This table gives calculated values of shear modulus and elastic constant C33 for 12 crystals that contain hafnium. The calculations were done with PET-OMAD-S in UPET 0.3.1.

| crystal | structure | shear modulus (GPa) | C33 (GPa) |
|---|---|---|---|
| HfTi2Mo3N6 | P3m1 | 174 | 623 |
| HfNbC2 | I4_1/amd | 156 | 558 |
| Hf3NbN4 | R-3m | 154 | 398 |
| Zr2Hf5C7 | I4/mmm | 152 | 505 |
| Hf2TiNb3N6 | P3m1 | 150 | 416 |
| Zr3Hf2C5 | R-3m | 149 | 392 |
| ZrHfN2 | I4_1/amd | 146 | 562 |
| HfTiTaN3 | P-3m1 | 136 | 390 |
| Hf4Ta5MoSi6 | P3 | 80 | 349 |
| ScHfRu2 | P4/mmm | 74 | 308 |
| CaHf2W2S6 | P4/mmm | 38 | 115 |
| Hf4SeS7 | R3m | 29 | 93 |

The highest shear modulus in this table is that of HfTi2Mo3N6, 174 GPa, while the lowest is that of Hf4SeS7, 29 GPa. The shear modulus and the elastic constant C33 tend to rise together in this table, although not without exception. Compare Hf3NbN4 with ZrHfN2. Although Hf3NbN4 has the higher shear modulus of the two (154 GPa and 146 GPa), its elastic constant C33 of 398 GPa is lower than the 562 GPa of ZrHfN2. The 5 crystals that contain nitrogen have a mean shear modulus of 152 GPa, while the rest have a mean of 97 GPa.